### Results for crystals that contain copper: density of states near the Fermi level and maximum atomic spin moment

I've put the density of states near the Fermi level and maximum atomic spin moment of 6 crystals that contain copper into the table below. The figures come from PBEsol+SOC calculations run in VASP. These calculations start from structures relaxed earlier with PBEsol. Unlike the other values, the mean atomic mass does not depend on the calculations, only on the formula.

| crystal | DOS within 0.2 eV of the Fermi level (states/eV per atom) | max. spin moment of an atom (μB) | mean atomic mass (u) |
|---|---|---|---|
| AlGaCo2Cu2Ru2 (P4mm) | 1.2 | 1.05 | 67.98 |
| AlCoCuRu (P4mm) | 1.2 | 1.02 | 62.63 |
| CoCu (CsCl type) | 0.9 | 1.40 | 61.24 |
| FeCu (P4/mmm) | 1.0 | 2.44 | 59.70 |
| Nd2CuO4 (I4/mmm) | 1.4 | 2.67 | 59.43 |
| NdCuO3 (cubic perovskite) | 1.3 | 2.79 | 51.16 |

- NdCuO3 has the largest maximum atomic spin moment in the table, at 2.79 μB, and AlCoCuRu the smallest, at 1.02 μB.
- In most cases a higher mean atomic mass goes with a smaller maximum atomic spin moment, although there are exceptions.
- There are exceptions, such as AlGaCo2Cu2Ru2 compared with AlCoCuRu. The mean atomic mass is higher for AlGaCo2Cu2Ru2, at 67.98 u rather than 62.63 u, and yet the maximum atomic spin moment is larger, at 1.05 μB rather than 1.02 μB.
- The 3 crystals that contain cobalt have a mean maximum atomic spin moment of 1.16 μB, compared with 2.63 μB for the rest.